Here we have 9 films with (100) faces that contain oxygen, and for each of them the surface energy, ionisation energy, electron affinity and minimum direct gap as calculated with PBEsol. The calculations were run in VASP.

\begin{tabular}{lrrrrrr}
\hline
crystal & crystal structure & film & surface energy (J/m²) & ionisation energy (eV) & electron affinity (eV) & minimum direct gap (eV) \\
\hline
AgBiTeO(100) & P4/nmm & 8.1 Å & 0.46 & 4.034 & 3.74 & 0.292 \\
Li2SnO3(100) & Cmc2\_1 & 15.1 Å & 0.60 & 6.207 & 4.00 & 2.206 \\
MgPbO2(100) & P4/nmm & 6.0 Å & 0.77 & 4.690 & 3.14 & 1.583 \\
SrTiO3(100) & I4/mcm & 11.0 Å & 1.08 & 6.313 & 3.82 & 2.502 \\
TiO2(100) & P2\_1/c & 9.4 Å & 1.21 & 7.610 & 5.29 & 2.346 \\
MgTa2O6(100) & P4\_2/mnm & 9.5 Å & 1.21 & 8.120 & 4.85 & 3.268 \\
CaLaAlO4(100) & I4mm & 5.6 Å & 1.46 & 4.036 & 1.83 & 2.203 \\
TiSnO4(100) & Pmn2\_1 & 7.7 Å & 1.79 & 6.206 & 4.71 & 1.500 \\
ScTaO4(100) & Cmmm & 13.3 Å & 1.81 & 6.752 & 5.86 & 1.529 \\
\hline
\end{tabular}

The largest minimum direct gap in the table belongs to MgTa2O6(100), at 3.268 eV, and the smallest to AgBiTeO(100), at 0.292 eV. If we compare the minimum direct gap with the ionisation energy, we find that the two rise together for the most part.

The tendency does not always hold. For Li2SnO3(100) the minimum direct gap is 2.206 eV, for ScTaO4(100) it is 1.529 eV. The ionisation energy of Li2SnO3(100) is 6.207 eV, which is lower than the 6.752 eV of ScTaO4(100). Compare Li2SnO3(100) with CaLaAlO4(100). The minimum direct gap is almost equal (2.206 eV against 2.203 eV), while the ionisation energy is 6.207 eV for the one and 4.036 eV for the other.